Calculated shear modulus, Poisson's ratio, density and longitudinal speed of sound of crystals that contain cobalt

Calculations with MACE-MPA-0 in MACE gave the shear modulus, Poisson's ratio, density and longitudinal speed of sound shown here for 9 crystals that contain cobalt.

| crystal | structure | shear modulus (GPa) | Poisson's ratio | density (g/cm³) | longitudinal speed of sound (km/s) |
|---|---|---|---|---|---|
| MnCo2Si | Heusler | 104.88 | 0.2712 | 7.6 | 6.64 |
| Mn2CoNi | P4/mmm | 82.81 | 0.2808 | 7.7 | 5.94 |
| Fe2CoNi3Pt2 | Pmmm | 100.23 | 0.2921 | 12.2 | 5.30 |
| CoCu | C2/m | 70.10 | 0.3089 | 8.9 | 5.30 |
| Al8Co3Ni2Cu3 | Pmm2 | 69.48 | 0.3112 | 6.0 | 6.52 |
| CoCu3 | Imm2 | 53.75 | 0.3352 | 8.8 | 4.95 |
| Fe2CoPt | Pmmm | 69.36 | 0.3381 | 11.7 | 4.91 |
| NbCo4Mo | C2/m | 65.55 | 0.3489 | 9.2 | 5.54 |
| Fe3Co2Pt | P4/mmm | 61.01 | 0.3564 | 10.6 | 5.08 |

CoCu3 has the lowest shear modulus in the table, at 53.75 GPa. The highest shear modulus, 104.88 GPa, is found for MnCo2Si. Where the Poisson's ratio is higher, the shear modulus is mostly lower. The tendency does not hold in every case. Compare NbCo4Mo and CoCu3: the former has the higher Poisson's ratio (0.3489 against 0.3352), but its shear modulus is higher (65.55 GPa against 53.75 GPa). The 3 crystals that contain copper have a mean shear modulus of 64.44 GPa, the remaining ones a mean of 80.64 GPa.